# Computed formation energy and effective hole mass for crystals of 5 elements

The table lists the formation energy and effective hole mass of 6 crystals of 5 elements, calculated with revTPSS in VASP.

| crystal | formation energy (eV/atom) | hole mass (mₑ) |
|---|---|---|
| Al2In2SbAsP2 (Pm) | -0.217 | 0.171 |
| Ga6In2SbAsP6 (P1) | -0.253 | 0.147 |
| Al3InSbAsP2 (Pm) | -0.290 | 0.232 |
| Ti2PdPtSiGe (Pmm2) | -0.738 | 0.796 |
| Ti2PdPtSiGe (P-4m2) | -0.739 | 0.803 |
| BaSrZnTeO6 (F-43m) | -2.041 | 1.085 |

As a rule, though not without exception, the crystals with a larger effective hole mass show a lower formation energy. The tendency does not hold for Al2In2SbAsP2 compared with Ga6In2SbAsP6. Although the effective hole mass of Al2In2SbAsP2 is larger, 0.171 mₑ as opposed to 0.147 mₑ, its formation energy of -0.217 eV/atom is higher than the -0.253 eV/atom of Ga6In2SbAsP6. The 3 crystals that contain indium have a mean formation energy of -0.253 eV/atom, compared with -1.173 eV/atom for the rest.

The calculations say nothing about whether each of these crystals can be produced. A number of them exist on paper only.